For 11 crystals of space group I4_1/amd, the band gap, Poisson's ratio, Debye temperature and density of states near the Fermi level given here were obtained from calculations with r2SCAN, performed in the unnamed code.

| crystal | band gap (eV) | Poisson's ratio | elastic Debye temperature (K) | DOS within 0.2 eV of the Fermi level (states/eV per atom) |
|---|---|---|---|---|
| IrO2 | 0.0 | 0.33 | 410.3 | 0.585 |
| TiB | 0.0 | 0.14 | 985.8 | 0.475 |
| Si | 0.0 | 0.29 | 553.8 | 0.331 |
| MoB | 0.0 | 0.22 | 764.4 | 0.312 |
| MnB | 0.0 | 0.18 | 894.0 | 0.292 |
| WB | 0.0 | 0.25 | 571.1 | 0.279 |
| TiNbC2 | 0.0 | 0.20 | 873.5 | 0.276 |
| HfNbC2 | 0.0 | 0.20 | 650.5 | 0.259 |
| NbO2 | 0.0 | 0.28 | 605.6 | 0.240 |
| ZrTiC2 | 0.0 | 0.21 | 787.7 | 0.131 |
| HfTiC2 | 0.0 | 0.20 | 659.4 | 0.126 |

The Debye temperature ranges from 410.3 K for IrO2 to 985.8 K for TiB. A higher Debye temperature is, for the most part, accompanied by a lower Poisson's ratio. A counterexample is provided by MoB and HfNbC2. With a Debye temperature of 764.4 K, MoB exceeds the 650.5 K of HfNbC2 in this respect, yet its Poisson's ratio is higher: 0.22, as opposed to 0.20 for HfNbC2.